**Crystals of two elements compared by elastic constant C33, Young's modulus and maximum zone-centre phonon frequency without LO shift**

Below are elastic constant C33, Young's modulus and maximum zone-centre phonon frequency without LO shift of 17 crystals of two elements. None of the values is measured. They were computed in SevenNet with SevenNet-0. The mean atomic mass is not a calculated result. It follows from the formula.

<table>
<tr><th>crystal</th><th>structure</th><th>C33 (GPa)</th><th>Young's modulus (GPa)</th><th>max. phonon at Γ, no LO shift (cm⁻¹)</th><th>mean atomic mass (u)</th></tr>
<tr><td>SiO2</td><td>rutile</td><td>707.3</td><td>509.2</td><td>963.97</td><td>20.03</td></tr>
<tr><td>TiB2</td><td>P6/mmm</td><td>382.3</td><td>351.7</td><td>788.21</td><td>23.16</td></tr>
<tr><td>WO3</td><td>P4/nmm</td><td>248.5</td><td>238.1</td><td>954.65</td><td>57.96</td></tr>
<tr><td>Pd2Pt3</td><td>I4/mmm</td><td>225.8</td><td>141.1</td><td>158.07</td><td>159.62</td></tr>
<tr><td>V3Cu2</td><td>I4/mmm</td><td>300.5</td><td>125.0</td><td>259.84</td><td>55.98</td></tr>
<tr><td>Ni2Ru3</td><td>P4/mmm</td><td>297.9</td><td>118.5</td><td>248.90</td><td>84.12</td></tr>
<tr><td>Si9C</td><td>I-4</td><td>131.9</td><td>103.2</td><td>581.97</td><td>26.48</td></tr>
<tr><td>Si3Ge</td><td>R3m</td><td>140.8</td><td>102.3</td><td>394.06</td><td>39.22</td></tr>
<tr><td>Si9Sn</td><td>I-4</td><td>120.5</td><td>99.8</td><td>414.66</td><td>37.15</td></tr>
<tr><td>Tl2O3</td><td>R-3c</td><td>119.9</td><td>81.6</td><td>492.44</td><td>91.35</td></tr>
<tr><td>Si5Sn3</td><td>R3m</td><td>91.1</td><td>52.6</td><td>414.14</td><td>62.07</td></tr>
<tr><td>CdO</td><td>wurtzite</td><td>109.0</td><td>51.4</td><td>418.68</td><td>64.20</td></tr>
<tr><td>SiGe11</td><td>P3m1</td><td>90.6</td><td>46.9</td><td>310.13</td><td>68.92</td></tr>
<tr><td>WMo6</td><td>R-3</td><td>266.3</td><td>33.6</td><td>165.31</td><td>108.51</td></tr>
<tr><td>Hf2Co</td><td>I4/mcm</td><td>118.3</td><td>30.2</td><td>203.09</td><td>138.64</td></tr>
<tr><td>Ge9Pb</td><td>R3m</td><td>58.8</td><td>25.9</td><td>207.01</td><td>86.09</td></tr>
<tr><td>Na2Zn</td><td>I4/mcm</td><td>39.9</td><td>20.8</td><td>172.05</td><td>37.12</td></tr>
</table>

The Young's modulus and the elastic constant C33 tend to rise together. Crystals with a higher Young's modulus mostly have a higher elastic constant C33. Si9Sn and WMo6 form an exception. Si9Sn has a higher Young's modulus (99.8 GPa against 33.6 GPa). Its elastic constant C33 is lower all the same (120.5 GPa against 266.3 GPa).